Calculated minimum optical phonon frequency, maximum zone-centre phonon frequency without LO shift and density of states near the Fermi level for crystals that contain nickel

For 8 crystals that contain nickel the table gives minimum optical phonon frequency, maximum zone-centre phonon frequency without LO shift and density of states near the Fermi level. The numbers were calculated with PBE, run in SIESTA.

| crystal | structure | min. optical phonon at Γ (cm⁻¹) | max. phonon at Γ, no LO shift (cm⁻¹) | DOS within 0.2 eV of the Fermi level (states/eV per atom) |
|---|---|---|---|---|
| LiNiO2 | P4/mmm | 157 | 657.2 | 0.742 |
| NiPtSiGe | Pmn2_1 | 63 | 431.2 | 0.313 |
| NbNiSi | half-Heusler | 256 | 304.3 | 0.970 |
| Ni2SbAs | P-6m2 | 114 | 267.9 | 0.600 |
| FeNi2Sn3 | Cmmm | 89 | 261.4 | 0.667 |
| FeNiPdPt | Pmmm | 111 | 230.0 | 0.797 |
| NiPtMo2 | P2/m | 57 | 229.4 | 1.073 |
| Hf2Ni | antifluorite | 151 | 188.8 | 1.554 |

Looking at density of states near the Fermi level, the range runs from 0.313 states/eV per atom for NiPtSiGe up to 1.554 states/eV per atom for Hf2Ni. As the maximum zone-centre phonon frequency without LO shift goes up, the density of states near the Fermi level mostly goes down. Take LiNiO2 and Ni2SbAs: the maximum zone-centre phonon frequency without LO shift is higher for LiNiO2 (657.2 cm⁻¹ against 267.9 cm⁻¹), but the density of states near the Fermi level is higher (0.742 states/eV per atom against 0.600 states/eV per atom). A further case that does not fit is NbNiSi against FeNi2Sn3. Here NbNiSi has the higher maximum zone-centre phonon frequency without LO shift, 304.3 cm⁻¹ to 261.4 cm⁻¹, but its density of states near the Fermi level is higher, 0.970 states/eV per atom to 0.667 states/eV per atom.